# Crystals of space group R-3m: calculated volume per atom and density

In the table, calculated values of the volume per atom and density are given for 10 crystals of space group R-3m. The calculations were performed with GPAW at the r2SCAN level. The column for the mean atomic mass is given by the formula and does not depend on the calculations.

\begin{tabular}{lrrr}
\hline
crystal & volume per atom (Å³) & density (g/cm³) & mean atomic mass (u) \\
\hline
NbVC2 & 10.13 & 6.88 & 41.97 \\
AlCu4 & 12.24 & 7.63 & 56.23 \\
YSeF & 21.68 & 4.77 & 62.29 \\
GaAs & 23.23 & 5.17 & 72.32 \\
NbMn & 14.82 & 8.28 & 73.92 \\
PtGeO2 & 12.22 & 10.18 & 74.93 \\
LiBiSe2 & 24.37 & 6.37 & 93.47 \\
TaMo3 & 16.19 & 12.02 & 117.20 \\
LuTlSe2 & 27.93 & 7.99 & 134.32 \\
TlBiTe2 & 35.42 & 7.83 & 167.14 \\
\hline
\end{tabular}

The largest volume per atom in the table is found for TlBiTe2 (35.42 Å³), and the smallest for NbVC2 (10.13 Å³). Crystals with a higher mean atomic mass tend to have a larger volume per atom as well. A departure from this tendency is seen for PtGeO2 and YSeF. Although the mean atomic mass of PtGeO2 (74.93 u) is higher than that of YSeF (62.29 u), its volume per atom is smaller, at 12.22 Å³ against 21.68 Å³.